The values in this table are calculated work function and density of states near the Fermi level for 9 films that contain niobium, obtained with r2SCAN as implemented in VASP 6.6.1. The crystal structures were relaxed beforehand with PBE.

| crystal | crystal structure | film | work function (eV) | DOS within 0.2 eV of the Fermi level (states/eV per atom) |
|---|---|---|---|---|
| Ta2NbCN2(010) | Amm2 | 9.2 Å | 4.6 | 0.4 |
| NbWO4(100) | – | 11 Å, O at the surface | 4.5 | 0.5 |
| NbNi3(100) | I4/mmm | 5.5 Å | 4.5 | 1.2 |
| TaNbP2(11-20) | P-6m2 | 5.0 Å | 4.4 | 0.9 |
| TaNbAl6(010) | C2/m | 3.9 Å | 4.3 | 0.8 |
| NbN(11-20) | WC type | 5.9 Å | 4.1 | 0.6 |
| Hf2TaNbC4(010) | C2/m | 8.1 Å | 3.6 | 0.3 |
| Nb4CN2(100) | I4/mmm | 6.6 Å | 3.4 | 0.5 |
| Ti4NbN5(100) | I4/m | 6.8 Å | 2.9 | 0.5 |

NbNi3(100) has the highest density of states near the Fermi level, 1.2 states/eV per atom, while Hf2TaNbC4(010) has the lowest, 0.3 states/eV per atom. The work function and the density of states near the Fermi level show no clear relation in this table. The mean density of states near the Fermi level is 0.4 states/eV per atom for the 3 crystals that contain carbon and 0.8 states/eV per atom for the others.